Below are volume per atom and net spin moment per atom of 8 crystals that contain europium, all computed with PBE+U in VASP.

| crystal | volume per atom (Å³) | net moment per atom (μB) |
|---|---|---|
| EuMnSiO4 (P2_12_12_1) | 14.2 | 0.000 |
| Eu3Ni3Sb4 (I-43d) | 23.5 | 0.000 |
| Ba4EuTi2N6 (P-1) | 19.7 | 0.538 |
| EuNi8Ge3 (C2/c) | 13.3 | 0.582 |
| EuAl2Bi2O7 (R32) | 17.3 | 0.583 |
| EuTl3Si7 (R-3c) | 27.2 | 0.708 |
| EuAlCu (Amm2) | 20.9 | 2.423 |
| SrEu4O5 (I4/m) | 17.4 | 2.800 |

The net spin moment per atom does not follow the volume per atom in any clear way. With almost equal volumes per atom, 17.3 Å³ and 17.4 Å³, EuAl2Bi2O7 and SrEu4O5 still differ clearly in net spin moment per atom: 0.583 μB against 2.800 μB.